Elastic constant C12, shear modulus and mean nearest-neighbour distance of crystals of two elements

Listed here are 9 crystals of two elements with their elastic constant C12, shear modulus and mean nearest-neighbour distance, calculated at the PBE level using Quantum ESPRESSO.

```
crystal	C12 (GPa)	shear modulus (GPa)	mean nearest-neighbour distance (Å)
Si7Pb (I-42m)	49.0	50.6	2.40
SiC (P6_3mc)	104.4	185.8	1.89
NbC (WC type)	164.8	97.2	2.28
BaSi2 (P4_332)	36.6	34.1	2.77
Sr2Si (antifluorite)	10.7	17.8	3.31
NiW3 (Cu3Au type)	251.1	82.2	2.76
Lu2O3 (P-3m1)	148.8	43.8	2.20
ScAl (CsCl type)	68.8	40.7	2.92
WSn2 (P6_422)	70.1	64.9	2.92
```

As a tendency, the elastic constant C12 and the shear modulus rise together: the crystals whose elastic constant C12 is higher are mostly those whose shear modulus is higher. NiW3 does not fit this tendency: its elastic constant C12 is higher than that of SiC (251.1 GPa against 104.4 GPa), yet its shear modulus is lower (82.2 GPa against 185.8 GPa).

Lu2O3 and WSn2 form another exception. In my results the elastic constant C12 of Lu2O3 is 148.8 GPa and that of WSn2 is 70.1 GPa, making it the higher elastic constant C12 of the two. The shear modulus of Lu2O3, however, is 43.8 GPa, which is lower than the 64.9 GPa found for WSn2. Of the crystals in the table, NiW3 has the highest elastic constant C12 (251.1 GPa) and Sr2Si the lowest (10.7 GPa). Averaged over the 4 crystals that contain silicon, the elastic constant C12 is 50.2 GPa. For the rest of the table, the mean is 140.7 GPa.